## Density, volume per atom, maximum zone-centre phonon frequency without LO shift and bulk modulus in a set of crystals of four elements

Listed here are 11 crystals of four elements together with their density, volume per atom, maximum zone-centre phonon frequency without LO shift and bulk modulus, each value having been calculated at the SevenNet-0 level in SevenNet 0.13.0.

```
crystal     structure  density (g/cm³)  volume per atom (Å³)  max. phonon at Γ, no LO shift (cm⁻¹)  bulk modulus (GPa)
HfTaNbN3         Amm2            12.05                 11.35                                 561.9               292.4
AlGaPt10P2       Pmmm            16.24                 15.41                                 273.4               220.7
TiNb2Co8W        P3m1             9.86                 12.47                                 341.4               213.0
TaV2MoO8         Cmmm             6.19                 11.33                                 672.7               183.8
Ba2SrHf3O9     P4/mmm             7.89                 14.62                                 769.0               163.9
ScPb2SbO6       Fm-3m             8.20                 13.71                                 756.9               146.2
ZrMnAlCo        F-43m             6.72                 14.33                                 303.4               134.0
Sr2CuAsO6       Fm-3m             5.78                 11.78                                 656.2               118.6
Ba2ScTaO6        Amm2             6.82                 14.52                                 712.3               114.9
ZnBe3SO3           Pm             3.53                 10.14                                 883.0               104.4
MgCd5Se3S3       P3m1             4.62                 27.55                                 318.4                47.5
```

Of all the entries, HfTaNbN3 shows the highest bulk modulus (292.4 GPa) and MgCd5Se3S3 the lowest (47.5 GPa). A higher bulk modulus is usually accompanied by a higher density in this table. Not every crystal fits. TaV2MoO8 has a higher bulk modulus than ScPb2SbO6 (183.8 GPa against 146.2 GPa), but a lower density (6.19 g/cm³ against 8.20 g/cm³).